Calculated density and mean nearest-neighbour distance of crystals that contain tin

In this section we turn to 10 crystals that contain tin, whose density and mean nearest-neighbour distance were calculated with PET-OMat-S using UPET 0.3.1 and are set out in the table below. The mean atomic mass in the table is not a result of the calculations but follows directly from the chemical formula.

```
crystal             density (g/cm³)  mean atomic mass (u)  mean nearest-neighbour distance (Å)
Si4GeSn (P-1)                  3.64                    51                                 2.41
SnPN3 (Amm2)                   4.53                    38                                 1.73
Si4GeSn5 (R3m)                 4.58                    78                                 2.58
MgZnSn4O10 (Amm2)              5.53                    45                                 2.04
GeSnC2 (P-4m2)                 6.28                    54                                 2.08
GeSnBiSb3Te8 (Pm)              6.60                   128                                 2.96
HfSn3C4 (P-43m)                7.34                    73                                 2.19
Fe6SiGeSn (P-6)                7.72                    62                                 2.41
Ce3Sn (Cu3Au type)             8.10                   135                                 3.39
NiAg5Sn2 (Pmm2)                9.47                   104                                 2.83
```

The mean nearest-neighbour distances range from 1.73 Å for SnPN3 up to 3.39 Å for Ce3Sn. A tendency can be seen between the two properties, in that a higher mean atomic mass usually comes with a larger mean nearest-neighbour distance. The tendency does not hold everywhere. Compared with Si4GeSn, HfSn3C4 has the higher mean atomic mass (73 u against 51 u) but a mean nearest-neighbour distance that is smaller, 2.19 Å against 2.41 Å. It should be kept in mind that such calculations say nothing about whether every one of these crystals can be made. Some exist only on paper.